Calculated maximum shift of a host atom, outward shift of the neighbours and gap between filled and empty levels of point defects in crystals that contain oxygen

The following table gives maximum shift of a host atom, outward shift of the neighbours and gap between filled and empty levels for each of 17 point defects in crystals that contain oxygen, as calculated at the PBEsol level in VASP.

\begin{tabular}{lrrrrr}
\hline
crystal & crystal structure & defect & max. shift of a host atom (Å) & mean outward shift of neighbours (Å) & gap between filled and empty levels (eV) \\
\hline
ZnHgSeSO8 & Pm & O vacancy (site 6 of 6), cell of 23 atoms & 0.499 & -0.213 & 1.82 \\
GeO2 & P3\_221 & Ge vacancy, cell of 26 atoms & 0.627 & -0.209 & 0.35 \\
MgZn2O3 & Imm2 & O vacancy (site 1 of 3), +1\% biaxial strain in the (100) plane, cell of 29 atoms & 0.222 & -0.205 & 2.19 \\
Zr3TiO8 & I-42m & Ti-on-Zr antisite (4-fold site), cell of 24 atoms & 0.243 & -0.177 & 3.09 \\
ZrTi3O8 & Pm & O vacancy (site 3 of 8), cell of 23 atoms & 0.346 & -0.096 & 0.03 \\
SiGeSn2O8 & Immm & Ge-on-Sn antisite, cell of 24 atoms & 0.117 & -0.090 & 1.12 \\
ZrHf2TiO8 & P2 & Ti-on-Hf antisite (site 2 of 2), cell of 36 atoms & 0.111 & -0.077 & 2.67 \\
ScGaO3 & R32 & Ga-on-Sc antisite, cell of 40 atoms & 0.109 & -0.069 & 3.62 \\
Cd2MoSiO7 & Cm & O vacancy (site 5 of 5), cell of 32 atoms & 0.374 & -0.059 & 1.09 \\
SiGeO4 & P2\_1/c & O vacancy (next to 1 Ge and 2 Si), cell of 35 atoms & 0.308 & -0.035 & 2.77 \\
AlInCu2O4 & R-3m & In vacancy, cell of 31 atoms & 0.203 & 0.087 & 0.00 \\
MgGa2O4 & R3m & Mg vacancy (4-fold site), cell of 27 atoms & 0.108 & 0.091 & 0.00 \\
Mg3CdO4 & Pm & Cd vacancy, cell of 31 atoms & 0.476 & 0.145 & 0.00 \\
Co3O4 & Fd-3m & Co vacancy (6-fold site), cell of 27 atoms & 0.203 & 0.160 & 0.00 \\
ScGa3O6 & Cm & Ga vacancy (site 2 of 3), cell of 29 atoms & 0.331 & 0.199 & 0.00 \\
Sc4S3O3 & R32 & O vacancy, cell of 29 atoms & 0.286 & 0.200 & 0.19 \\
LiSiBO4 & I-4 & Si vacancy, cell of 34 atoms & 0.256 & 0.241 & 0.35 \\
\hline
\end{tabular}

The largest maximum shift of a host atom in the table belongs to the Ge vacancy in GeO2, at 0.627 Å, and the smallest to the Mg vacancy in MgGa2O4, at 0.108 Å. Comparing the outward shift of the neighbours with the maximum shift of a host atom across the table reveals no consistent pattern. The outward shift of the neighbours is almost equal for the Ge vacancy in GeO2 (-0.209 Å) and the O vacancy in MgZn2O3 (-0.205 Å), whereas the maximum shift of a host atom is 0.627 Å for the former and 0.222 Å for the latter.